### A comparison of crystals that contain oxygen by electronic permittivity and minimum direct gap

For this report I calculated the electronic permittivity and minimum direct gap of 15 crystals that contain oxygen with LDA, using Quantum ESPRESSO 7.5, and the results are collected in the table. The atomic positions and cell shapes come from a relaxation that I had done before with PBEsol.

```
crystal                    electronic relative permittivity  minimum direct gap (eV)
BeO (rock salt)                                         3.7                     8.78
LiBO2 (I-42d)                                           3.0                     7.17
ZrHfO4 (P-4m2)                                          5.3                     4.32
ZrO2 (I4_1/amd)                                         4.5                     4.08
ZrO2 (P4_2/nmc)                                         5.6                     4.07
La2O3 (P-3m1)                                           4.8                     3.84
RbScO2 (R-3m)                                           4.1                     3.56
LiNbO3 (R3c)                                            5.5                     3.49
HfTiO4 (I-4m2)                                          5.4                     2.49
SrTiO3 (R3m)                                            6.2                     2.28
SrTiO3 (cubic perovskite)                               6.3                     2.18
SnPbO3 (P4mm)                                           5.9                     2.06
HfSnO4 (P-4m2)                                          5.2                     1.98
LaCuSO (P4/nmm)                                         7.7                     1.55
NaSbO2 (P4mm)                                           6.6                     1.38
```

Crystals with a larger minimum direct gap mostly have a lower electronic permittivity, though this is a tendency and not a strict rule. For ZrHfO4 and RbScO2, the relation is reversed. The minimum direct gap of ZrHfO4 is larger (4.32 eV against 3.56 eV), but its electronic permittivity is higher (5.3 against 4.1). ZrO2 (P4_2/nmc) and HfSnO4 also do not follow the pattern. With 4.07 eV, ZrO2 (P4_2/nmc) has the larger minimum direct gap of the two (HfSnO4 has 1.98 eV), but its electronic permittivity is higher: 5.6 for ZrO2 (P4_2/nmc) and 5.2 for HfSnO4. I found the largest minimum direct gap for BeO, at 8.78 eV, while the smallest belongs to NaSbO2, at 1.38 eV.